## Distance to the site's neighbours, change in volume per atom and substitution energy across antimony-doped crystals

This brief covers 6 antimony-doped crystals. Their distance to the site's neighbours, change in volume per atom and substitution energy, as listed in the table, were calculated with AM05 in VASP.

| crystal | crystal structure | defect | mean distance to neighbours (Å) | change in volume (%) | substitution energy (eV) |
|---|---|---|---|---|---|
| TiTa2Si2 | P4/mbm | Sb-doped, cell of 30 atoms | 2.7050 | 2.227 | 2.7 |
| Si7Ge5 | R3 | Sb-doped, cell of 24 atoms | 2.6021 | 2.093 | 0.9 |
| SiGe2 | P3m1 | Sb-doped, cell of 24 atoms | 2.6161 | 2.795 | 0.9 |
| SiGe2Sn | R3m | Sb-doped, cell of 28 atoms | 2.6496 | 0.484 | 0.5 |
| Si3Ge4Sn | Amm2 | Sb-doped, −2% biaxial strain in the (001) plane, cell of 32 atoms | 2.6150 | 0.351 | 0.5 |
| LaSn3 | Cu3Au type | Sb-doped, cell of 32 atoms | 3.3532 | -0.017 | -0.1 |

The table shows a tendency for substitution energy and change in volume per atom to increase together: where the substitution energy is higher, the change in volume per atom is mostly larger. The tendency does not hold for Sb-doped TiTa2Si2 and Sb-doped SiGe2. Although Sb-doped TiTa2Si2 has a higher substitution energy (2.7 eV, against 0.9 eV for Sb-doped SiGe2), its change in volume per atom of 2.227 % is smaller than the 2.795 % of Sb-doped SiGe2. The 3 crystals that contain tin have a mean substitution energy of 0.3 eV, compared with 1.5 eV for the rest. The highest substitution energy in the table belongs to Sb-doped TiTa2Si2 (2.7 eV). The lowest belongs to Sb-doped LaSn3 (-0.1 eV). The defects considered are neutral. Their energies are given for exchange of atoms with the pure elements.